The maximum atomic spin moment and density of states near the Fermi level listed here for 11 crystals that contain oxygen are calculated values. We obtained them with WC in FLEUR MaX-R8.1. All crystal structures were first relaxed with r2SCAN, and the calculations were then done on those structures. The mean atomic mass is included for reference. It follows from the formula and involves no calculation of the crystal.

| crystal | mean atomic mass (u) | max. spin moment of an atom (μB) | DOS within 0.2 eV of the Fermi level (states/eV per atom) |
|---|---|---|---|
| NiBiO3 (Imma) | 63.1 | 0.40 | 0.40 |
| HfVO4 (R-3m) | 48.9 | 1.00 | 0.51 |
| Fe2O3 (R-3c) | 31.9 | 3.17 | 1.26 |
| La2TiCoO6 (Fm-3m) | 48.1 | 0.92 | 0.24 |
| VO2 (P4_2/mnm) | 27.6 | 0.90 | 0.51 |
| ZrRuPb2O6 (P4/mmm) | 70.3 | 1.04 | 0.36 |
| SrCaRu2O6 (I-42m) | 42.6 | 1.07 | 0.53 |
| Sr2ZrRuO6 (P4/mmm) | 46.4 | 1.15 | 0.34 |
| Sr2TaFeO6 (P4/mmm) | 50.8 | 3.22 | 0.26 |
| CaRu2PbO6 (I-42m) | 54.5 | 0.97 | 0.59 |
| TaFePb2O6 (P4/mmm) | 74.7 | 3.30 | 0.31 |

Of the crystals listed, TaFePb2O6 has the largest maximum atomic spin moment (3.30 μB) and NiBiO3 the smallest (0.40 μB). Knowing the density of states near the Fermi level of a crystal in this table tells you little about its maximum atomic spin moment. On average, the maximum atomic spin moment is 3.23 μB for the 3 crystals that contain iron, and 0.93 μB for the rest.